The following table covers 10 crystals that contain tantalum. Their mean nearest-neighbour distance and minimum direct gap are not measured values but results of r2SCAN+D3(BJ)-ATM calculations that I carried out with the unnamed plane-wave code. The mean atomic mass follows directly from the formula and does not depend on the calculations.

| crystal | structure | mean nearest-neighbour distance (Å) | mean atomic mass (u) | minimum direct gap (eV) |
|---|---|---|---|---|
| TaAsBr8 | P2/m | 2.5103 | 89.5 | 0.7 |
| Ba2TaBiO6 | Fm-3m | 2.2274 | 76.1 | 3.0 |
| Ba2LaTaO6 | R-3 | 2.1795 | 69.1 | 4.3 |
| RbTaO3 | cubic perovskite | 2.1799 | 62.9 | 3.0 |
| Ba2TaAlO6 | P4/mmm | 2.1288 | 57.9 | 1.7 |
| YTaO4 | P2/c | 1.9722 | 55.6 | 5.0 |
| KTaO3 | cubic perovskite | 2.1568 | 53.6 | 3.3 |
| ScTaO4 | P2/c | 1.9495 | 48.3 | 4.7 |
| TaAlO4 | C2/m | 1.8600 | 45.3 | 5.0 |
| LaTaSi2O8 | I-4m2 | 1.7365 | 42.0 | 3.6 |

Crystals with a larger mean nearest-neighbour distance mostly have a smaller minimum direct gap. Compared with LaTaSi2O8, YTaO4 has a larger mean nearest-neighbour distance, 1.9722 Å against 1.7365 Å. Its minimum direct gap, however, is larger: 5.0 eV for YTaO4 and 3.6 eV for LaTaSi2O8.